We calculate the band gaps of 16 crystals of space group Cm that contain oxygen with SCAN, using VASP, and collect the results below. The crystal structures come from an earlier relaxation with PBE. The mean atomic mass column reflects the formula of each crystal, not a computed value.

```
crystal,band gap (eV),mean atomic mass (u)
Hf4SN4O,3.37,81.80
TaNbAg2O6,2.18,58.56
Fe2BiSbO6,0.93,53.84
Ti2BiSbO6,0.00,52.25
NaHf2HO5,3.29,51.22
HfSiN2O,3.45,50.12
Zr4SN4O,2.38,46.90
AlGaIn2O6,2.09,42.23
BaSrTi2O6,2.73,41.67
NaSn2HO5,0.00,37.93
Sc3InO6,3.87,34.57
MgZn2O3,1.81,33.84
NbVO5,2.06,31.98
NaZr2HO5,3.23,31.83
Ti4SN4O,2.03,29.56
Al3InO6,3.67,29.18
```

Down the group, the band gap grows steadily: Ti4SN4O 2.03 eV, Zr4SN4O 2.38 eV, Hf4SN4O 3.37 eV. The table shows no clear relation between the band gap and the mean atomic mass.